**Results for crystals of space group P4/nmm: density and volume per atom**

We calculated the density and volume per atom of 11 crystals of space group P4/nmm with MACE-MPA-0+D3(BJ), using MACE. The results are collected in the table. The mean atomic mass column needs no calculation, since it follows from the formula alone.

| crystal | density (g/cm³) | mean atomic mass (u) | volume per atom (Å³) |
|---|---|---|---|
| Na2AlH4ClO4 | 2.07 | 14.7 | 11.79 |
| YInN2 | 7.02 | 57.9 | 13.71 |
| YCuSeO | 6.37 | 61.9 | 16.11 |
| LaCuSO | 6.38 | 62.6 | 16.29 |
| LaCuSeO | 7.02 | 74.4 | 17.58 |
| SnPbO2 | 7.60 | 89.5 | 19.55 |
| LaCuTeO | 7.33 | 86.5 | 19.61 |
| Sb2S2O | 5.44 | 64.7 | 19.75 |
| SrBiS2F | 5.54 | 75.9 | 22.76 |
| SrSnBr4 | 4.55 | 87.7 | 32.02 |
| SrPbBr4 | 5.16 | 102.4 | 32.95 |

No crystal in the table exceeds the density of SnPbO2, which is 7.60 g/cm³, and none falls below that of Na2AlH4ClO4, which is 2.07 g/cm³. In this table, the volume per atom and the density show no clear relation.

Recall that the density follows from two quantities, the mean atomic mass and the volume per atom, as their quotient. Taking the mass in u and the volume in Å³, one multiplies by 1.6605 to arrive at g/cm³. The density rises throughout the series LaCuSO 6.38 g/cm³, LaCuSeO 7.02 g/cm³, LaCuTeO 7.33 g/cm³, in which one element is taken from one row further down the same group each time.